**Computed substitution energy and density of states near the Fermi level across a set of point defects in crystals that contain platinum**

This table reports the substitution energy and density of states near the Fermi level of 11 point defects in crystals that contain platinum, calculated with PBEsol using Quantum ESPRESSO.

```
crystal,crystal structure,defect,substitution energy (eV),DOS within 0.4 eV of the Fermi level (states/eV per atom)
Pt,fcc,"Pd-doped, cell of 27 atoms",-0.102,1.5
NiPt,P4/mmm,"Pd-doped, cell of 32 atoms",0.204,1.4
CuPt7,Fm-3m,"Ag-doped, cell of 32 atoms",0.489,1.2
LaPt5,P6/mmm,"Ba-doped, cell of 36 atoms",1.667,0.6
PtBi,NiAs type,"Pb-doped, cell of 32 atoms",0.049,0.5
PdPtTe4,P-3m1,"Br-doped, cell of 24 atoms",0.395,0.5
ZrPt3Si4,Pm,"Nb-doped, −3% biaxial strain in the (001) plane, cell of 32 atoms",-0.138,0.4
Ga2Pt,antifluorite,"Zn-doped, cell of 24 atoms",0.327,0.4
Zn2AuPtGe2,R3m,"Ga-doped, cell of 24 atoms",-0.236,0.4
Pt2Si,I4/mmm,"Zn-doped, cell of 24 atoms",0.997,0.3
PtSb2,Pa-3,"Au-doped, cell of 24 atoms",1.286,0.2
```

The lowest density of states near the Fermi level is found for Au-doped PtSb2 (0.2 states/eV per atom), the highest density of states near the Fermi level for Pd-doped Pt (1.5 states/eV per atom). Comparing the substitution energy with the density of states near the Fermi level across the table reveals no systematic trend.